# Computed values: transverse speed of sound and elastic constant C33 of crystals of space group R3

The table below lists the transverse speed of sound and elastic constant C33 of 12 crystals of space group R3, all calculated with PET-MAD-S 1.6 in UPET.

```json
[
  {"crystal": "Ag3SCl", "transverse speed of sound (km/s)": 1.2, "C33 (GPa)": 51.0},
  {"crystal": "Ag3SBr", "transverse speed of sound (km/s)": 1.2, "C33 (GPa)": 46.6},
  {"crystal": "Ag3SI", "transverse speed of sound (km/s)": 1.2, "C33 (GPa)": 52.4},
  {"crystal": "ZrCdAu6Se6", "transverse speed of sound (km/s)": 1.3, "C33 (GPa)": 65.7},
  {"crystal": "Cu3AuPd2Sn6", "transverse speed of sound (km/s)": 1.6, "C33 (GPa)": 150.8},
  {"crystal": "K3SI", "transverse speed of sound (km/s)": 1.7, "C33 (GPa)": 16.4},
  {"crystal": "Mg3Zn3Se2S4", "transverse speed of sound (km/s)": 2.6, "C33 (GPa)": 105.2},
  {"crystal": "Ga7As3P4", "transverse speed of sound (km/s)": 3.1, "C33 (GPa)": 148.0},
  {"crystal": "Al7As6P", "transverse speed of sound (km/s)": 3.4, "C33 (GPa)": 140.4},
  {"crystal": "ScAl2GaS6", "transverse speed of sound (km/s)": 3.5, "C33 (GPa)": 152.9},
  {"crystal": "SiGe", "transverse speed of sound (km/s)": 3.5, "C33 (GPa)": 113.7},
  {"crystal": "Zr6CN3", "transverse speed of sound (km/s)": 4.1, "C33 (GPa)": 322.9}
]
```

As a general pattern, the transverse speed of sound tends to be higher where the elastic constant C33 is higher. Some crystals may not follow it. Looking closely, Ag3SI and K3SI do not fit the pattern. The elastic constant C33 is 52.4 GPa for Ag3SI and 16.4 GPa for K3SI, while the transverse speed of sound is 1.2 km/s for Ag3SI and 1.7 km/s for K3SI, so the transverse speed of sound of Ag3SI is lower.